# Calculated lattice parameter a and maximum zone-centre phonon frequency without LO shift for crystals of space group P2_13 that contain silicon

The table below gives the lattice parameter a and maximum zone-centre phonon frequency without LO shift of 6 crystals of space group P2_13 that contain silicon, calculated with SevenNet-0 in SevenNet 0.13.0.

```
crystal  a (Å)  max. phonon at Γ, no LO shift (cm⁻¹)
CoSi     4.434                                   420
FeSi     4.448                                   397
RuSi     4.698                                   304
IrSi     4.785                                   281
PdSi     4.870                                   237
PtSi     4.948                                   260
```

In most cases, a crystal whose maximum zone-centre phonon frequency without LO shift is higher has a smaller lattice parameter a. The trend does not hold for PtSi and PdSi. Although PtSi has a higher maximum zone-centre phonon frequency without LO shift (260 cm⁻¹ versus 237 cm⁻¹), its lattice parameter a is larger, at 4.948 Å compared with 4.870 Å. The maximum zone-centre phonon frequency without LO shift ranges from 237 cm⁻¹ for PdSi to 420 cm⁻¹ for CoSi.